### Crystals that contain nitrogen: bulk modulus, longitudinal speed of sound, transverse speed of sound and Young's modulus

This table holds bulk modulus, longitudinal speed of sound, transverse speed of sound and Young's modulus for 10 crystals that contain nitrogen, each obtained from PBE calculations run in VASP.

```json
[
  {"crystal": "AlBN2", "structure": "P-4m2", "bulk modulus (GPa)": 257.51, "longitudinal speed of sound (km/s)": 12.2, "transverse speed of sound (km/s)": 7.30, "Young's modulus (GPa)": 433.05},
  {"crystal": "ZrHfCN", "structure": "P3m1", "bulk modulus (GPa)": 235.00, "longitudinal speed of sound (km/s)": 6.6, "transverse speed of sound (km/s)": 3.82, "Young's modulus (GPa)": 359.20},
  {"crystal": "Si3Ge3N8", "structure": "R3", "bulk modulus (GPa)": 217.76, "longitudinal speed of sound (km/s)": 9.1, "transverse speed of sound (km/s)": 5.15, "Young's modulus (GPa)": 308.68},
  {"crystal": "YAl4N5", "structure": "I4/m", "bulk modulus (GPa)": 207.26, "longitudinal speed of sound (km/s)": 9.1, "transverse speed of sound (km/s)": 5.18, "Young's modulus (GPa)": 300.78},
  {"crystal": "YN", "structure": "rock salt", "bulk modulus (GPa)": 159.25, "longitudinal speed of sound (km/s)": 7.4, "transverse speed of sound (km/s)": 4.57, "Young's modulus (GPa)": 289.48},
  {"crystal": "Y2PN", "structure": "P4/mmm", "bulk modulus (GPa)": 105.38, "longitudinal speed of sound (km/s)": 6.6, "transverse speed of sound (km/s)": 4.00, "Young's modulus (GPa)": 187.37},
  {"crystal": "ScInN2", "structure": "P3m1", "bulk modulus (GPa)": 129.49, "longitudinal speed of sound (km/s)": 6.2, "transverse speed of sound (km/s)": 3.07, "Young's modulus (GPa)": 127.99},
  {"crystal": "Sc3GaN4", "structure": "P-43m", "bulk modulus (GPa)": 142.17, "longitudinal speed of sound (km/s)": 7.3, "transverse speed of sound (km/s)": 3.47, "Young's modulus (GPa)": 126.07},
  {"crystal": "MgSc4ZnN4F4", "structure": "F-43m", "bulk modulus (GPa)": 97.29, "longitudinal speed of sound (km/s)": 6.5, "transverse speed of sound (km/s)": 3.41, "Young's modulus (GPa)": 109.22},
  {"crystal": "GaCd3N", "structure": "Pm-3m", "bulk modulus (GPa)": 61.44, "longitudinal speed of sound (km/s)": 3.3, "transverse speed of sound (km/s)": 1.32, "Young's modulus (GPa)": 33.85}
]
```

The Young's modulus ranges from 33.85 GPa for GaCd3N to 433.05 GPa for AlBN2. Crystals with a higher Young's modulus mostly have a higher bulk modulus as well. Compare Y2PN with Sc3GaN4: Young's modulus 187.37 GPa and 126.07 GPa, bulk modulus 105.38 GPa and 142.17 GPa. Here the higher Young's modulus comes with the lower bulk modulus. 3 entries contain scandium. Their Young's modulus averages 121.09 GPa, compared with 273.20 GPa for the others.